For 10 crystals that contain tellurium, the density and mean nearest-neighbour distance were calculated with PBEsol using GPAW 26.7.0, and the results are collected in the following table.

```
crystal        structure  density (g/cm³)  mean nearest-neighbour distance (Å)
Hg2TeS            P4/mmm            9.694                                 2.87
TlBiTeSe             R3m            8.296                                 3.05
Ga2Tl2Te3Se         Pma2            7.389                                 2.77
Zn2Hg4Te3Se3          Pm            7.338                                 2.60
HgZnTe2               Pm            7.006                                 2.65
CuBTe2             I-42d            6.504                                 2.34
In2TeS            P4/mmm            6.321                                 2.94
ZnCd4HgTe4Se2       P3m1            6.175                                 2.69
Ge3Sn2Te2Se2S         Cm            5.942                                 2.70
KNaLi2Te2           Pmma            3.401                                 2.98
```

Of all the entries, CuBTe2 shows the smallest mean nearest-neighbour distance and TlBiTeSe the largest, with values of 2.34 Å and 3.05 Å respectively. The mean nearest-neighbour distance does not follow the density in any evident way here.

Whether all of these crystals can be prepared is not something calculations of this kind can show. Some of them have so far been described only in theory.